# Results for point defects in crystals that contain carbon: maximum shift of a host atom and outward shift of the neighbours

In this round I calculated maximum shift of a host atom and outward shift of the neighbours for 12 point defects in crystals that contain carbon using UPET 0.3.1 with PET-OMat-S+D3(BJ), and I list the values here.

```
crystal    crystal structure                                                                  defect  max. shift of a host atom (Å)  mean outward shift of neighbours (Å)
Si7SnC8                   Pm                               C vacancy (site 6 of 8), cell of 31 atoms                          0.075                                 0.020
AgCNO                   Cmcm                                       C-on-N antisite, cell of 32 atoms                          0.138                                 0.038
SiC                   P6_3mc                              Si vacancy (site 1 of 2), cell of 31 atoms                          0.180                                 0.153
Si2SnC3                   Cm                              Sn vacancy (site 2 of 2), cell of 23 atoms                          0.188                                 0.016
Si3SnC4                 P3m1  Sn vacancy, −1.5% biaxial strain in the (0001) plane, cell of 31 atoms                          0.191                                −0.074
SnC                   P6_3mc                              Sn vacancy (site 1 of 3), cell of 35 atoms                          0.200                                 0.188
Na2MgC2O6                R-3                                            Mg vacancy, cell of 43 atoms                          0.227                                 0.207
HfSiC2                   R3m                                     Si-on-Hf antisite, cell of 28 atoms                          0.231                                −0.186
GeSiC2                 P-4m2                                      Si-on-C antisite, cell of 32 atoms                          0.249                                 0.242
Si4SnC5                  R3m                       Sn-on-Si antisite (site 1 of 4), cell of 40 atoms                          0.257                                 0.181
Al2CS                    R3m     S vacancy, −2% biaxial strain in the (0001) plane, cell of 27 atoms                          0.287                                −0.233
TiSiC2                  P3m1                     C vacancy (next to 3 Si and 1 Ti), cell of 35 atoms                          0.313                                −0.005
```

Knowing the maximum shift of a host atom of a crystal here tells me little about its outward shift of the neighbours. The outward shift of the neighbours ranges from −0.233 Å for the S vacancy in Al2CS to 0.242 Å for the Si-on-C antisite in GeSiC2.